**Results for crystals of four elements: elastic constant C13 and elastic constant C44**

Using MACE 0.3.16 at the MACE-MPA-0 level, we calculated the elastic constant C13 and elastic constant C44 of 10 crystals of four elements. The values are listed below.

```
crystal	C13 (GPa)	C44 (GPa)
AlGaIn2Sb4 (P-42m)	37.69	28.60
Ti3Ni3Si2Ge (P-62m)	131.76	112.77
HfWGeC (R3m)	102.59	45.81
VCr2WN4 (P3m1)	171.34	97.04
Zr2GaBiTe2 (P-4m2)	50.20	53.92
Zn3Cd2Se4S (R3m)	31.13	16.59
MgTiNi2Bi2 (R3m)	50.86	40.21
NaLu2CuO4 (I-4m2)	74.68	51.60
BaSrNb2O6 (P4/mmm)	88.87	54.16
In6As3P2N (P31m)	37.10	19.60
```

- If the crystals are compared in pairs, the one with the higher elastic constant C44 usually also has the higher elastic constant C13.
- Compare Zr2GaBiTe2 with HfWGeC: Zr2GaBiTe2 has the higher elastic constant C44 (53.92 GPa against 45.81 GPa) but the lower elastic constant C13 (50.20 GPa against 102.59 GPa).
- Of the crystals in the table, Ti3Ni3Si2Ge has the highest elastic constant C44 (112.77 GPa) and Zn3Cd2Se4S the lowest elastic constant C44 (16.59 GPa).